Each row is one of 6 iron-doped crystals that contain selenium, and the columns give the distance to the site's neighbours, gap between filled and empty levels and maximum atomic spin moment. The numbers are calculated, using PBEsol as implemented in the unnamed plane-wave code.

| crystal | crystal structure | defect | mean distance to neighbours (Å) | gap between filled and empty levels (eV) | max. spin moment of an atom (μB) |
|---|---|---|---|---|---|
| BaSc2Se4O12 | P-1 | Fe-doped, cell of 38 atoms | 1.734 | 0.927 | 2.68 |
| SnSeO4 | Pnma | Fe-doped, cell of 24 atoms | 1.940 | 0.368 | 3.14 |
| Bi2SeO2 | I4/mmm | Fe-doped, cell of 25 atoms | 1.974 | 0.256 | 3.63 |
| InCuSe2 | I-42d | Fe-doped, cell of 32 atoms | 2.398 | 0.000 | 2.67 |
| Zn2SeS | P3m1 | Fe-doped, cell of 32 atoms | 2.344 | 0.000 | 3.11 |
| ZnSe | zinc blende | Fe-doped, cell of 54 atoms | 2.409 | 0.000 | 3.19 |

The distance to the site's neighbours spans from 1.734 Å for Fe-doped BaSc2Se4O12 up to 2.409 Å for Fe-doped ZnSe. The distance to the site's neighbours and the gap between filled and empty levels mostly pull in opposite directions here. Where the distance to the site's neighbours is larger, the gap between filled and empty levels is usually smaller. Averaged over the 3 crystals that contain oxygen, the distance to the site's neighbours is 1.883 Å. Over the remaining crystals it is 2.384 Å.